### Band gaps of crystals of space group R3

Below you'll find band gaps for 8 crystals of space group R3. These are calculated values. I used GPAW with r2SCAN. Before these runs, the structures were relaxed with a different method, PBEsol. The mean atomic mass only depends on the formula. It isn't one of the calculated values. Keep in mind that some of these crystals exist only on paper. The calculations do not tell us whether all of them can be made.

\begin{tabular}{lrr}
\hline
crystal & band gap (eV) & mean atomic mass (u) \\
\hline
AlGa5Sb3P3 & 0.00 & 69 \\
MnBe3Au3Hg & 0.00 & 109 \\
MnBe3CdAu3 & 0.00 & 98 \\
VIr3O6 & 0.49 & 72 \\
MgTiAs2S6 & 1.20 & 41 \\
Li2HfMoO6 & 3.45 & 38 \\
YAl2InO6 & 4.16 & 35 \\
ScAlO3 & 5.11 & 24 \\
\hline
\end{tabular}

I split the table. The 4 crystals that contain oxygen average 3.30 eV in band gap. The remaining ones average 0.30 eV. Crystals with a higher mean atomic mass mostly have a smaller band gap. It's a tendency, not a rule. VIr3O6 and AlGa5Sb3P3 go against this. VIr3O6 has the higher mean atomic mass of the two (72 u against 69 u), but its band gap is larger: 0.49 eV against 0.00 eV.